### Calculated minimum direct gaps for crystals that contain sulfur

This file holds minimum direct gaps for 12 crystals that contain sulfur. The values come from G0W0@PBE calculations run in VASP. Structure relaxation was done with rVV10 prior to the calculations listed here. The mean atomic mass is not a calculated result. It follows from the formula.

| crystal | mean atomic mass (u) | minimum direct gap (eV) |
|---|---|---|
| Al4TeSeS2 (P3m1) | 47.3 | 2.208 |
| GeS (Pnma) | 52.3 | 1.750 |
| ZrPdS4 (P2/m) | 54.3 | 1.073 |
| Ge2SeS (Pmn2_1) | 64.1 | 1.592 |
| TiSnSe2S2 (P3m1) | 64.8 | 1.224 |
| Ga4TeSeS2 (P3m1) | 68.7 | 1.080 |
| SnS (Pnma) | 75.4 | 1.408 |
| SnSeS (P3m1) | 76.6 | 1.410 |
| Sn2SeS (Pmn2_1) | 87.1 | 1.312 |
| Sn4TeSeS2 (Pm) | 93.2 | 1.109 |
| PbAs2Te2S2 (R-3m) | 96.6 | 0.568 |
| Pb2SeS (P4/nmm) | 131.4 | 0.710 |

Among these crystals, the minimum direct gap of Al4TeSeS2 is largest, at 2.208 eV. The minimum direct gap of PbAs2Te2S2 is smallest, at 0.568 eV. The table shows a trend. Where the minimum direct gap is larger, the mean atomic mass is mostly lower. The trend does not hold for SnSeS and ZrPdS4. Minimum direct gap: 1.410 eV for SnSeS, 1.073 eV for ZrPdS4. Mean atomic mass: 76.6 u for SnSeS, 54.3 u for ZrPdS4. So SnSeS has the larger minimum direct gap, but its mean atomic mass is higher.